Calculated values of density of states near the Fermi level and Fermi velocity for crystals with the Heusler structure

The table below lists the density of states near the Fermi level and Fermi velocity of 12 crystals with the Heusler structure, as they were calculated with PBEsol in FLEUR. The mean atomic mass was derived from the formula of each crystal rather than from the calculations.

| crystal | DOS within 0.2 eV of the Fermi level (states/eV per atom) | mean Fermi velocity (×10⁵ m/s) | mean atomic mass (u) |
|---|---|---|---|
| LiAl2Rh | 0.37 | 8.2 | 41.0 |
| MnCo2Si | 0.30 | 5.2 | 50.2 |
| Li2MgPb | 0.25 | 8.5 | 61.3 |
| ScInCu2 | 0.36 | 6.1 | 71.7 |
| MnInNi2 | 0.67 | 4.7 | 71.8 |
| YInCu2 | 0.34 | 6.8 | 82.7 |
| Ni2PdSn | 0.59 | 5.6 | 85.6 |
| InNi2Sn | 0.32 | 8.3 | 87.7 |
| FePd2Rh | 1.37 | 2.5 | 92.9 |
| LaInCu2 | 0.39 | 5.4 | 95.2 |
| NiAg2Sn | 0.50 | 6.6 | 98.3 |
| TaNi2Pb | 0.47 | 4.7 | 126.4 |

Of all the crystals listed, FePd2Rh had the highest density of states near the Fermi level and Li2MgPb the lowest. As a tendency, the density of states near the Fermi level decreased across the table as the Fermi velocity increased. An exception was found in LiAl2Rh and MnCo2Si. Although the Fermi velocity was higher for LiAl2Rh (8.2 ×10⁵ m/s) than for MnCo2Si (5.2 ×10⁵ m/s), the density of states near the Fermi level of LiAl2Rh was higher: 0.37 states/eV per atom against 0.30 states/eV per atom. No consistent rise or fall of the density of states near the Fermi level appeared in the series ScInCu2 0.36 states/eV per atom, YInCu2 0.34 states/eV per atom, LaInCu2 0.39 states/eV per atom, although only one element changed, down its group.